### Crystals of two elements and their calculated band gap, width of the top valence band and density

The following table gives calculated values of band gap, width of the top valence band and density for 6 crystals of two elements. The calculations were carried out in the unnamed plane-wave code at the r2SCAN level.

```
crystal,band gap (eV),top valence band width (eV),density (g/cm³)
ZnS (zinc blende),2.70,2.82,4.14
ZnSe (zinc blende),1.87,2.71,5.27
ZnTe (zinc blende),1.78,2.63,5.61
AlN (wurtzite),4.88,2.41,3.27
CaO (zinc blende),3.76,0.62,2.63
CrF6 (R-3),2.15,0.18,3.00
```

A general tendency emerges from the data, in that a higher density is usually found in crystals with a larger width of the top valence band. An exception to the trend appears when ZnS is compared with ZnTe. The width of the top valence band of ZnS, 2.82 eV, is larger than that of ZnTe, 2.63 eV, and still its density is lower, 4.14 g/cm³ against 5.61 g/cm³. Of all the crystals listed, ZnS shows the largest width of the top valence band (2.82 eV) and CrF6 the smallest (0.18 eV).